### Crystals of four elements compared by band gap, formation energy and maximum atomic spin moment

Here you will find 6 crystals of four elements, each with its band gap, formation energy and maximum atomic spin moment as calculated in VASP at the r2SCAN level.

| crystal | band gap (eV) | formation energy (eV/atom) | max. spin moment of an atom (μB) |
|---|---|---|---|
| Sr2ScRuO6 (C2/m) | 0.66 | -2.805 | 2.0 |
| Ba2LaRuO6 (P-1) | 0.98 | -2.708 | 2.1 |
| HfTaRu2O8 (C2/m) | 0.00 | -2.329 | 1.2 |
| Al4CoPtRh2 (P4/mmm) | 0.00 | -0.965 | 0.9 |
| Al7Co3Ni2Pt2 (P2/m) | 0.00 | -0.743 | 1.2 |
| CrAl2FeCo4 (R-3m) | 0.00 | -0.315 | 2.9 |

The formation energy ranges from -2.805 eV/atom for Sr2ScRuO6 up to -0.315 eV/atom for CrAl2FeCo4. Crystals with a larger band gap mostly have a lower formation energy. Ba2LaRuO6 does not fit this tendency. Its band gap is larger than that of Sr2ScRuO6 (0.98 eV against 0.66 eV), yet its formation energy is higher (-2.708 eV/atom against -2.805 eV/atom). On average, the formation energy comes to -2.614 eV/atom for the 3 crystals that contain oxygen and to -0.674 eV/atom for the remaining ones.